Here we give the formation energy and mean nearest-neighbour distance of 9 crystals of space group I4/mmm. The values come from PBEsol calculations in GPAW 26.7.0. The mean atomic mass needs no calculation. The formula fixes it.

| crystal | formation energy (eV/atom) | mean nearest-neighbour distance (Å) | mean atomic mass (u) |
|---|---|---|---|
| Sr3SeO2 | −2.277 | 2.55 | 62.30 |
| Ba2PbO4 | −2.061 | 2.27 | 77.98 |
| Lu5YAl2N2 | −0.993 | 2.49 | 104.57 |
| ScNi2Si2 | −0.853 | 2.38 | 43.70 |
| NbAl2 | −0.122 | 2.74 | 48.96 |
| LiAl3 | −0.077 | 2.84 | 21.97 |
| Ag3Sn | −0.029 | 2.94 | 110.58 |
| GaPb2 | 0.033 | 3.16 | 161.37 |
| ZnHg3 | 0.087 | 3.08 | 166.79 |

Crystals with a larger mean nearest-neighbour distance mostly have a higher formation energy as well. There are exceptions. ScNi2Si2 and Sr3SeO2 are a counterexample. With 2.55 Å against 2.38 Å, Sr3SeO2 has the larger mean nearest-neighbour distance. But its formation energy is lower: −2.277 eV/atom, against −0.853 eV/atom for ScNi2Si2.